### Crystals that contain aluminium: effective hole mass and mean nearest-neighbour distance

For 16 crystals that contain aluminium we have calculated the effective hole mass and mean nearest-neighbour distance with r2SCAN, using VASP, and the results are collected in the following table.

| crystal | hole mass (mₑ) | mean nearest-neighbour distance (Å) |
|---|---|---|
| AlGa5Sb4As2 (Cm) | 0.08 | 2.5423 |
| Al2In2SbAs2P (P1) | 0.40 | 2.4903 |
| Al2In3As5 (Cm) | 0.15 | 2.5279 |
| AlIn4As3P2 (Cm) | 0.15 | 2.5196 |
| Al2GaIn3Sb6 (P31m) | 0.11 | 2.7126 |
| AlB2As2P (P3m1) | 0.30 | 2.0823 |
| AlGa2In2Sb5 (C222) | 0.07 | 2.7074 |
| Al5B2P7 (R3m) | 0.36 | 2.1986 |
| AlGa7In4As6P6 (P1) | 0.20 | 2.4376 |
| Al5B2As5P2 (R3m) | 0.32 | 2.2789 |
| InAlN2 (R3m) | 0.42 | 1.9489 |
| AlBP2 (P-4m2) | 0.32 | 2.1196 |
| Al2AgAsSe2 (I-4m2) | 0.40 | 2.4656 |
| Sc2AlInN4 (P3m1) | 0.63 | 2.0268 |
| Ga3AlN4 (Amm2) | 0.46 | 1.9185 |
| Al5As2P3 (C2) | 0.33 | 2.3879 |

In most cases, a crystal with a larger effective hole mass has a smaller mean nearest-neighbour distance, though this should be read as a tendency rather than a strict rule. The tendency does not hold for Al2In2SbAs2P and AlB2As2P. With a larger effective hole mass (0.40 mₑ against 0.30 mₑ), Al2In2SbAs2P still has a larger mean nearest-neighbour distance (2.4903 Å against 2.0823 Å). We see the same kind of departure in Al2AgAsSe2 and AlBP2. Of the two, Al2AgAsSe2 has the larger effective hole mass, with 0.40 mₑ against 0.32 mₑ for AlBP2, and yet the mean nearest-neighbour distance of Al2AgAsSe2, 2.4656 Å, is larger than that of AlBP2, 2.1196 Å. The mean nearest-neighbour distance is largest for Al2GaIn3Sb6, where it reaches 2.7126 Å, and smallest for Ga3AlN4, where it comes to 1.9185 Å.